Films with (11-20) faces compared by surface energy and mean nearest-neighbour distance

Using GPAW and the PBEsol method, we computed the surface energy and mean nearest-neighbour distance for 12 films with (11-20) faces, and the table gathers them in one place.

```
crystal	crystal structure	film	surface energy (J/m²)	mean nearest-neighbour distance (Å)
NiCu(11-20)	R-3m	6.2 Å	2.36	2.39
Zn3BeSeS3(11-20)	P3m1	9.4 Å	0.37	2.22
TlBiS2(11-20)	R-3m	4.1 Å	0.26	2.66
CoNiSi4(11-20)	R-3m	3.8 Å	1.73	2.28
Cd2SnTeSe2(11-20)	P3m1	4.2 Å	0.20	2.63
AgBiS2(11-20)	R-3m	6.2 Å	0.39	2.43
TaNbC2(11-20)	P-6m2	5.5 Å	2.32	2.07
LaCuO2(11-20)	R-3m	7.6 Å	0.76	1.92
ScN(11-20)	P6_3/mmc	9.2 Å	1.56	2.08
Zn2TeS(11-20)	R3m	6.1 Å	0.34	2.35
NaBiS2(11-20)	R-3m	4.0 Å	0.32	2.57
MnZnSe2(11-20)	P3m1	8.1 Å	0.39	2.42
```

There is a general tendency in the table for a larger mean nearest-neighbour distance to go along with a lower surface energy. Compare NiCu(11-20) and LaCuO2(11-20): the mean nearest-neighbour distance is larger for NiCu(11-20) (2.39 Å, against 1.92 Å), while the surface energy is higher (2.36 J/m², against 0.76 J/m²). The surface energy ranges from 0.20 J/m² for Cd2SnTeSe2(11-20) up to 2.36 J/m² for NiCu(11-20).